# Crystals of space group Amm2 that contain nitrogen, calculated density, volume per atom and minimum optical phonon frequency

I calculated the density, volume per atom and minimum optical phonon frequency for 15 crystals of space group Amm2 that contain nitrogen with PET-OMat-S, using UPET, and list the results below. I did not calculate the mean atomic mass. It follows from the chemical formula.

| crystal | density (g/cm³) | mean atomic mass (u) | volume per atom (Å³) | min. optical phonon at Γ (cm⁻¹) |
|---|---|---|---|---|
| VW2N3 | 13.0 | 76.77 | 9.829 | 109.57 |
| VW2CN2 | 12.8 | 76.44 | 9.931 | 124.76 |
| Nb2CrWN4 | 9.7 | 59.71 | 10.252 | 116.38 |
| Nb2VCN2 | 7.3 | 46.13 | 10.496 | 231.28 |
| ZrHf2Cr3N6 | 9.0 | 57.35 | 10.609 | 101.01 |
| SiPN3 | 3.0 | 20.22 | 11.025 | 77.36 |
| TaNb5N6 | 9.1 | 60.79 | 11.084 | 157.49 |
| TaNb2CN2 | 10.0 | 67.80 | 11.246 | 177.79 |
| GaB3As2N2 | 4.9 | 35.00 | 11.805 | -334.75 |
| YAlInN3 | 6.0 | 45.45 | 12.685 | -309.98 |
| ZrTi3N2 | 5.4 | 43.81 | 13.400 | -43.96 |
| Zr2TiMoN2 | 6.9 | 59.05 | 14.197 | 71.67 |
| Hf3TiN2 | 11.5 | 101.89 | 14.741 | 56.06 |
| Zr3TiN2 | 6.3 | 58.26 | 15.251 | 151.39 |
| Sr4In2PN | 4.2 | 78.14 | 30.653 | 32.71 |

Crystals with a higher mean atomic mass mostly have a higher density as well. Sr4In2PN and ZrHf2Cr3N6 go against this: Sr4In2PN has the higher mean atomic mass of the two (78.14 u against 57.35 u), yet its density is lower (4.2 g/cm³ against 9.0 g/cm³).

The volume per atom of Sr4In2PN is 30.653 Å³, compared with 10.609 Å³ for ZrHf2Cr3N6. Since density is mass per volume, this extra room more than makes up for the heavier atoms of Sr4In2PN, and Sr4In2PN ends up the less dense of the two. Although the mean atomic mass of VW2N3 (76.77 u) is close to that of Sr4In2PN (78.14 u), their values of density, 13.0 g/cm³ and 4.2 g/cm³, are well separated. VW2N3 has the highest density in the table, at 13.0 g/cm³, and SiPN3 the lowest, at 3.0 g/cm³. The phonon table uses negative numbers for imaginary frequencies. I read any such value as a sign that this form of the structure is not stable.